None of the numbers in this table were measured. They are the minimum direct gap and electron affinity of 6 films with (110) faces, computed with MS2 in GPAW 26.7.0. The atomic positions and cell shapes come from an earlier relaxation with r2SCAN, a different method from the one used for the values themselves.

```
crystal,crystal structure,film,minimum direct gap (eV),electron affinity (eV)
TiRhAs(110),half-Heusler,4.1 Å,0.515,3.8
LiGaSe2(110),I-42d,10.4 Å,2.829,3.4
AlN(110),zinc blende,10.8 Å,3.074,2.7
SnC(110),zinc blende,"5.4 Å, H-capped",2.606,2.4
Li2Se(110),antifluorite,17.0 Å,3.574,1.8
LiCl(110),rock salt,9.0 Å,5.543,1.3
```

The largest minimum direct gap belongs to LiCl(110) (5.543 eV), while TiRhAs(110) has the smallest (0.515 eV). Crystals with a larger electron affinity tend to have a smaller minimum direct gap. One exception is LiGaSe2(110). Its electron affinity of 3.4 eV is larger than the 2.4 eV of SnC(110), but its minimum direct gap, at 2.829 eV, is larger than that of SnC(110), at 2.606 eV. The 3 crystals that contain lithium have a mean minimum direct gap of 3.982 eV, while the rest average 2.065 eV.